### Calculated density of states near the Fermi level and mean nearest-neighbour distance for crystals of space group P-3m1

The table below lists the density of states near the Fermi level and mean nearest-neighbour distance of 16 crystals of space group P-3m1, calculated with PBE in VASP. It should be kept in mind that not every crystal considered here is known to be synthesisable. Some exist only as calculated structures.

\begin{tabular}{lrr}
\hline
crystal & DOS within 0.2 eV of the Fermi level (states/eV per atom) & mean nearest-neighbour distance (Å) \\
\hline
TiMo3N4 & 0.436 & 2.162 \\
HfW2N3 & 0.414 & 2.184 \\
TiCrAlC & 0.481 & 2.193 \\
HfNb2N3 & 0.429 & 2.223 \\
ZrTa2C3 & 0.299 & 2.258 \\
ZrHf2C2N & 0.166 & 2.292 \\
YSc2N3 & 0.019 & 2.311 \\
VCo2Si6 & 0.391 & 2.318 \\
Ga3Ni2 & 0.296 & 2.454 \\
Fe5Co & 1.409 & 2.466 \\
FeNi5 & 1.375 & 2.490 \\
Zr2TiS6 & 0.346 & 2.528 \\
ZrHfAl2Si2 & 0.753 & 2.694 \\
LiZnSn2 & 0.352 & 2.784 \\
In2Au3 & 0.296 & 2.835 \\
SrCd2Sb2 & 0.030 & 3.015 \\
\hline
\end{tabular}

Comparing the columns for density of states near the Fermi level and mean nearest-neighbour distance reveals no consistent trend. The crystals ZrTa2C3 and In2Au3 have nearly the same density of states near the Fermi level (0.299 states/eV per atom and 0.296 states/eV per atom) but clearly different values of mean nearest-neighbour distance (2.258 Å and 2.835 Å). The density of states near the Fermi level ranges from 0.019 states/eV per atom for YSc2N3 to 1.409 states/eV per atom for Fe5Co.